# Calculated density, volume per atom and minimum optical phonon frequency of crystals that contain lithium

The table below lists density, volume per atom and minimum optical phonon frequency for 12 crystals that contain lithium, all calculated with MACE-MPA-0 in MACE.

```
crystal      structure  density (g/cm³)  volume per atom (Å³)  min. optical phonon at Γ (cm⁻¹)
Li3GaO3            R32              2.3                  14.3                          -289.70
LiOsSi2O6        Fm-3m              5.1                  11.4                          -279.82
CaLiNbSnO6       F-43m              4.5                  13.1                          -249.51
Li2GaInO4        P-6m2              4.3                  12.6                          -164.09
SrLi2Ta2Te7     I4/mmm              6.6                  28.3                           -49.64
LiInSnO4        Pmc2_1              6.0                  12.1                            42.85
LiBTe2             R3m              4.8                  23.5                            45.47
Li2Ga2CdSn         R3m              4.9                  21.6                            45.51
LiZnGe          P6_3mc              4.8                  16.7                            59.35
Li2MgSi2O6         R-3              2.7                  10.7                            85.91
Li4SnO4            P-1              3.6                  10.9                           103.41
Li2InCu          F-43m              5.0                  16.0                           122.80
```

In this set the minimum optical phonon frequency is highest for Li2InCu (122.80 cm⁻¹) and lowest for Li3GaO3 (-289.70 cm⁻¹). In this set, the minimum optical phonon frequency does not follow the volume per atom in any recognizable way. The 7 crystals that contain oxygen have a mean minimum optical phonon frequency of -107.28 cm⁻¹. The others average 44.70 cm⁻¹.

By convention, imaginary phonon frequencies are listed in the table as negative numbers. Any such value indicates that the structure is unstable in this form.